The table lists the density and volume per atom of 9 crystals of space group Cmcm, calculated with PBEsol in VASP 6.6.1.

```
crystal  density (g/cm³)  volume per atom (Å³)
BeS                 2.21                 15.43
Sr                  2.77                 52.53
SrSi                3.58                 26.81
Al6Ru               4.01                 15.55
YAlSi               4.16                 19.16
MgAgH3              4.70                  9.55
Ti3Sn               6.28                 17.33
Cr                  7.58                 11.39
PbSe                8.59                 27.65
```

The density does not follow the volume per atom in any clear way here. To obtain the density in g/cm³, take the mean atomic mass in u, divide by the volume per atom in Å³ and multiply by 1.6605. PbSe has the highest density, 8.59 g/cm³, and BeS the lowest, 2.21 g/cm³.